The density, net spin moment per atom and formation energy in this table belong to 10 crystals of space group P4mm that contain platinum and result from calculations with PBEsol in VASP 6.6.1. You do not need a calculation for the mean atomic mass, since the formula already gives it.

| crystal | density (g/cm³) | net moment per atom (μB) | formation energy (eV/atom) | mean atomic mass (u) |
|---|---|---|---|---|
| Fe5Co6CuPt2 | 11.1 | 1.75 | -0.02 | 77.6 |
| Fe5Co3NiPt | 10.3 | 1.95 | -0.02 | 71.0 |
| MnCo2Ni2Pt3 | 14.7 | 0.82 | -0.03 | 109.4 |
| Ni3PdPt4 | 16.5 | 0.40 | -0.04 | 132.9 |
| MnFe6CoPt2 | 11.8 | 1.77 | -0.04 | 83.9 |
| Co2Ni2PdPt3 | 15.0 | 0.81 | -0.05 | 115.9 |
| MnCoNi3Pt3 | 14.4 | 1.01 | -0.09 | 109.4 |
| Fe2NiPt | 12.5 | 1.60 | -0.09 | 91.4 |
| Fe3Ni3Pt2 | 12.6 | 1.38 | -0.12 | 91.7 |
| Fe2Ni3Pt3 | 14.4 | 1.15 | -0.12 | 109.1 |

The density is highest for Ni3PdPt4, at 16.5 g/cm³, and lowest for Fe5Co3NiPt, at 10.3 g/cm³. As the density rises, the mean atomic mass tends to rise too.